## Formation energy, Fermi velocity and lattice parameter a for a set of crystals of space group I4/mmm

For 10 crystals of space group I4/mmm, the table gives formation energy, Fermi velocity and lattice parameter a as calculated with PBEsol in the unnamed code. The mean atomic mass needs no calculation beyond the formula.

```
crystal  formation energy (eV/atom)  mean atomic mass (u)  mean Fermi velocity (×10⁵ m/s)  a (Å)
Hf2Mo                       -0.0054                150.98                            3.25  3.341
YC2                         -0.2328                 37.64                            9.52  3.624
InAu2                       -0.1575                169.59                           11.24  3.645
V2Mo                        -0.0941                 65.94                            4.15  3.011
AlCuPt2                     -0.7149                120.17                            9.47  3.973
Nb2Mo                       -0.0990                 93.92                            5.63  3.207
Au2Pd                       -0.0638                166.79                            9.19  3.370
AlCuPd2                     -0.6473                 75.84                            9.97  3.986
AgAu2                       -0.0166                167.27                           11.87  3.383
Ti2Mo                       -0.0642                 63.89                            2.63  3.179
```

Fermi velocity and lattice parameter a tend to rise together, with a higher Fermi velocity mostly paired with a larger lattice parameter a. Exceptions exist. For AgAu2, the Fermi velocity is 11.87 ×10⁵ m/s and the lattice parameter a 3.383 Å, for AlCuPt2 they are 9.47 ×10⁵ m/s and 3.973 Å, so the Fermi velocity of AgAu2 is higher while its lattice parameter a is smaller.